Crystals of two elements: maximum atomic spin moment and density

This table collects calculated maximum atomic spin moment and density for 6 crystals of two elements, obtained with r2SCAN as implemented in the unnamed plane-wave code. From the formula alone follows the mean atomic mass, so this column is not a calculated result.

```
crystal    structure  mean atomic mass (u)  max. spin moment of an atom (μB)  density (g/cm³)
InNi3       P6_3/mmc                 72.72                              0.32            9.535
Ni7Cu          Fm-3m                 59.30                              0.81            9.284
VSi      zinc blende                 39.51                              1.00            3.060
MoO2        fluorite                 42.65                              1.46            7.119
FeCo2         I4/mmm                 57.90                              2.90            8.642
MnAu2         I4/mmm                149.63                              4.15           14.842
```

At 14.842 g/cm³, the density of MnAu2 is the highest in the table, while VSi has the lowest, 3.060 g/cm³. Every crystal holds the same place whether the table is sorted by mean atomic mass or by density.